The rows hold 9 crystals that contain gallium. Their mean nearest-neighbour distance and band gap are calculated values, obtained with r2SCAN+D3(BJ) in the unnamed plane-wave code. Mean atomic masses follow from the formulas. They are not results of the calculations.

| crystal | mean nearest-neighbour distance (Å) | mean atomic mass (u) | band gap (eV) |
|---|---|---|---|
| AlGa3GeSb2Te (Cm) | 2.5209 | 84.99 | 0.6 |
| GaB3AsN3 (Pmm2) | 1.5575 | 27.39 | 1.1 |
| Zr3TiAl3Ga (Pm) | 2.8668 | 59.03 | 0.0 |
| Ga2PN (P-6m2) | 2.0732 | 46.11 | 0.0 |
| ScGa3O6 (R32) | 1.9501 | 35.01 | 3.9 |
| AlGa2As2N (P3m1) | 2.1901 | 55.05 | 0.0 |
| GaAgO2 (P4/mmm) | 2.0541 | 52.40 | 0.0 |
| AlGa2P3 (Imm2) | 2.3528 | 43.23 | 1.9 |
| GaIn3Se3S (Pm) | 2.5213 | 85.39 | 1.0 |

Crystals with a larger mean nearest-neighbour distance tend to have a higher mean atomic mass. Exceptions exist. Take AlGa2P3: its mean nearest-neighbour distance, 2.3528 Å, is larger than that of GaAgO2, 2.0541 Å. Yet its mean atomic mass, 43.23 u, is lower than that of GaAgO2, 52.40 u. Zr3TiAl3Ga has the largest mean nearest-neighbour distance in the table, 2.8668 Å. GaB3AsN3 has the smallest mean nearest-neighbour distance, 1.5575 Å.